### The band gap and mean nearest-neighbour distance of crystals that contain lead

The table lists 9 crystals that contain lead with their band gap and mean nearest-neighbour distance. All values were calculated with rMS-RPBEl in VASP 6.6.1.

```
crystal                    band gap (eV)  mean nearest-neighbour distance (Å)
PbSe (rock salt)                     0.5                               3.0990
CdPbSe2 (P4/mmm)                     0.0                               2.9885
PbF2 (fluorite)                      4.7                               2.6059
CaPb3F8 (Pm-3m)                      4.9                               2.5028
CaPbF4 (P4/mmm)                      4.8                               2.4779
SrPbO3 (cubic perovskite)            0.0                               2.3278
TaAlPb2O6 (P4/mmm)                   1.7                               2.1034
PbTiO3 (R3m)                         2.4                               2.0117
PbTiO3 (P4mm)                        2.2                               1.9936
```

The mean nearest-neighbour distance is largest for PbSe (3.0990 Å) and smallest for PbTiO3 (P4mm) (1.9936 Å). No clear link between the mean nearest-neighbour distance and the band gap appears in these results.